This table covers 10 crystals of space group Pmmm. For each crystal it gives the Debye temperature, Poisson's ratio, longitudinal speed of sound and volume per atom. The values come from calculations with SevenNet-0, run in SevenNet.

| crystal | elastic Debye temperature (K) | Poisson's ratio | longitudinal speed of sound (km/s) | volume per atom (Å³) |
|---|---|---|---|---|
| KNaTaNbO6 | 600 | 0.266 | 7.54 | 12.99 |
| Pb4SeS3 | 181 | 0.315 | 3.16 | 27.85 |
| BaSrCoNiO5 | 364 | 0.336 | 5.22 | 13.49 |
| FeCoPdIr | 285 | 0.348 | 4.16 | 13.10 |
| Fe3Co3Pb2C2 | 306 | 0.349 | 4.35 | 12.05 |
| FeCoNiRe | 358 | 0.364 | 5.23 | 11.67 |
| Ni3Pd | 339 | 0.382 | 5.29 | 12.05 |
| NiAgPd4Sn2 | 226 | 0.395 | 4.09 | 16.39 |
| TaNbW2 | 219 | 0.418 | 4.46 | 17.13 |
| NiCuPdSb | 187 | 0.435 | 4.02 | 14.89 |

The largest volume per atom belongs to Pb4SeS3. The smallest volume per atom belongs to FeCoNiRe. Crystals with a higher Debye temperature mostly have a smaller volume per atom.

BaSrCoNiO5 and Fe3Co3Pb2C2 go against this tendency. The Debye temperature of BaSrCoNiO5 is higher, at 364 K against 306 K. Yet its volume per atom is larger, at 13.49 Å³ against 12.05 Å³. Of the crystals in the table, 4 contain cobalt. For these, the volume per atom averages 12.58 Å³. For the rest, it averages 16.88 Å³.